Calculated volume per atom and density of crystals of space group I4/mmm

Calculations with PBE, carried out in VASP 6.6.1, gave the volume per atom and density of 10 crystals of space group I4/mmm shown in the table.

```
crystal	volume per atom (Å³)	density (g/cm³)
Cs2Na	83.8	1.91
In2H5	18.8	2.97
ZnS2	18.3	3.92
Se	32.4	4.05
AlSe4	24.3	4.69
In2O	27.0	5.03
Sc2SnSe5	22.1	5.66
Ga2SnO2	16.9	5.71
WSi4	14.1	6.99
Ga3Mo	15.5	8.19
```

Among these crystals, the density reached its maximum of 8.19 g/cm³ for Ga3Mo and its minimum of 1.91 g/cm³ for Cs2Na. Crystals with a higher density generally had a smaller volume per atom, although the trend was not strict. Compared with In2H5, In2O had a higher density (5.03 g/cm³ against 2.97 g/cm³) but a larger volume per atom (27.0 Å³ against 18.8 Å³), contrary to the trend. Because density is mean atomic mass over volume per atom, the heavier atoms of In2O (81.88 u on average, against 33.53 u for In2H5) make it denser than In2H5 despite its larger volume per atom. AlSe4 and ZnS2 were also an exception: AlSe4 had the higher density (4.69 g/cm³ against 3.92 g/cm³), yet its volume per atom was larger than that of ZnS2 (24.3 Å³ against 18.3 Å³). The mean atomic mass of AlSe4 is 68.57 u, against 43.17 u for ZnS2. This heavier average mass makes AlSe4 the denser crystal even though its volume per atom is larger.